**Volume per atom, c-axis lattice thermal conductivity at 300 K and formation energy calculated for crystals of three elements**

Calculations with PET-MAD-S 1.6 in UPET 0.3.1 provided the volume per atom, c-axis lattice thermal conductivity at 300 K and formation energy of the 13 crystals of three elements listed here.

| crystal | volume per atom (Å³) | c-axis lattice thermal conductivity at 300 K (W/(m K)) | formation energy (eV/atom) |
|---|---|---|---|
| Ge2SiN4 (R3m) | 9.297 | 45.94 | -0.39 |
| ScAlN2 (R3m) | 12.411 | 51.84 | -1.64 |
| GaIn5N6 (P3m1) | 14.861 | 39.15 | -0.18 |
| ScInN2 (P-4m2) | 15.111 | 45.47 | -0.98 |
| B2SbAs (R3m) | 15.867 | 160.63 | 0.16 |
| Ca2ZnN2 (I4/mmm) | 15.938 | 9.99 | -0.89 |
| MgZn3S4 (I-42m) | 20.319 | 19.99 | -1.18 |
| AlGa2P3 (P3m1) | 20.331 | 40.19 | -0.59 |
| Si3Ge4Pb (R3m) | 23.757 | 3.92 | 0.14 |
| NaInSe2 (R-3m) | 24.018 | 1.18 | -1.02 |
| Cd2HgS3 (I-4m2) | 25.647 | 0.77 | -0.63 |
| In4AsP3 (P-4m2) | 26.380 | 31.78 | -0.37 |
| GaIn5As6 (P3m1) | 27.515 | 14.76 | -0.37 |

In general, the c-axis lattice thermal conductivity at 300 K is lower where the volume per atom is larger. The tendency fails for In4AsP3 and Ca2ZnN2. Although In4AsP3 has the larger volume per atom, 26.380 Å³ against 15.938 Å³, its c-axis lattice thermal conductivity at 300 K of 31.78 W/(m K) is higher than the 9.99 W/(m K) of Ca2ZnN2. In this set, Cd2HgS3 has the lowest c-axis lattice thermal conductivity at 300 K, 0.77 W/(m K), and B2SbAs the highest, 160.63 W/(m K). With nearly equal volume per atom, 15.867 Å³ for B2SbAs and 15.938 Å³ for Ca2ZnN2, the two crystals still differ clearly in c-axis lattice thermal conductivity at 300 K, 160.63 W/(m K) compared with 9.99 W/(m K).